Table of band gaps: crystals of space group P3m1

The table collects calculated band gaps for 15 crystals of space group P3m1. The method was PBE, and the program FLEUR MaX-R8.1. The crystal structures had been relaxed beforehand with another method, PBEsol. The mean atomic mass follows from the formula of each crystal and is not among the calculated results. Band gaps calculated with PBE are usually smaller than measured ones.

| crystal | band gap (eV) | mean atomic mass (u) |
|---|---|---|
| B2PN | 0.269 | 17 |
| ScAl3N4 | 3.062 | 23 |
| YAlO3 | 2.951 | 33 |
| GaBP2 | 0.335 | 36 |
| ZrSiC2 | 0.884 | 36 |
| ScCuS2 | 0.806 | 43 |
| Al3As2P | 1.384 | 44 |
| YGaN2 | 0.982 | 47 |
| HfTiMoN3 | 0.000 | 61 |
| SiGe5 | 0.313 | 65 |
| ScZr3HfAlN2 | 0.000 | 69 |
| TaMoCS | 0.000 | 80 |
| MnHgSeS | 0.000 | 92 |
| InAuSe2 | 0.000 | 117 |
| AgAuPdSn | 0.000 | 132 |

By and large, the band gap falls as the mean atomic mass rises in this table, so that a higher mean atomic mass usually means a smaller band gap. The tendency has exceptions. One is Al3As2P, which has a higher mean atomic mass than B2PN (44 u against 17 u) but a band gap of 1.384 eV, larger than the 0.269 eV of B2PN. The comparison of YGaN2 with GaBP2 provides a further case. For YGaN2 the mean atomic mass is 47 u, which is higher than the 36 u found for GaBP2, and yet the band gap of YGaN2, at 0.982 eV, is larger than that of GaBP2, at 0.335 eV. The 4 crystals that contain aluminium have a mean band gap of 1.849 eV, the others one of 0.326 eV.